Listed are 7 crystals that contain nitrogen with their mean nearest-neighbour distance, Poisson's ratio and longitudinal speed of sound, as calculated with r2SCAN+SOC in the unnamed plane-wave code.

```
crystal,mean nearest-neighbour distance (Å),Poisson's ratio,longitudinal speed of sound (km/s)
NbN (rock salt),2.206,0.3265,7.73
In4PN3 (P-43m),2.238,0.3252,5.29
GaIn3N4 (Pm),2.052,0.3095,5.94
AlIn3N4 (Pm),2.021,0.3063,6.26
SrTaNO2 (C2/m),2.131,0.2587,6.55
Ga4PN3 (P-43m),2.033,0.2564,7.05
Al4PN3 (P-43m),1.992,0.2523,9.88
```

In4PN3 has the largest mean nearest-neighbour distance in the table, 2.238 Å. The smallest mean nearest-neighbour distance, 1.992 Å, belongs to Al4PN3. Crystals with a larger mean nearest-neighbour distance mostly have a higher Poisson's ratio. The trend does not hold for In4PN3 and NbN. With 2.238 Å against 2.206 Å, the mean nearest-neighbour distance of In4PN3 is larger, while its Poisson's ratio, 0.3252 against 0.3265, is lower. Along Al4PN3 1.992 Å, Ga4PN3 2.033 Å, In4PN3 2.238 Å, where only one element changes down its group, the mean nearest-neighbour distance rises at each step.